**Estimated Vickers hardness, lattice parameter b and lattice parameter c of crystals of space group Amm2**

The following table collects calculated values of the estimated Vickers hardness, lattice parameter b and lattice parameter c for 9 crystals of space group Amm2. Each value was obtained with r2SCAN, as implemented in the unnamed code.

```
crystal      estimated Vickers hardness (GPa)  b (Å)   c (Å)
Ga3InSb4                                  4.5   8.84  12.499
Al2In2Sb3As                               4.3   8.81  12.492
In4SbAsP2                                 4.3   8.66  12.265
In4As3P                                   4.6   8.57  12.106
GaIn3As2P2                                5.3   8.33  11.812
GaIn3P4                                   5.8   8.20  11.607
Ga4SbAsP2                                 7.1   8.03  11.369
Al4As3P                                   7.0   7.96  11.249
Al4AsP3                                   7.5   7.82  11.050
```

Among the 6 entries that contain indium, the mean estimated Vickers hardness is 4.8 GPa. Among the other entries, it is 7.2 GPa. Where the estimated Vickers hardness is higher, the lattice parameter b is mostly smaller. Ga3InSb4 and In4SbAsP2 run against this tendency. Ga3InSb4 has the higher estimated Vickers hardness (4.5 GPa against 4.3 GPa), yet its lattice parameter b is larger (8.84 Å against 8.66 Å).

Such calculations do not establish that the crystals can be made. Some of them have been described only on paper.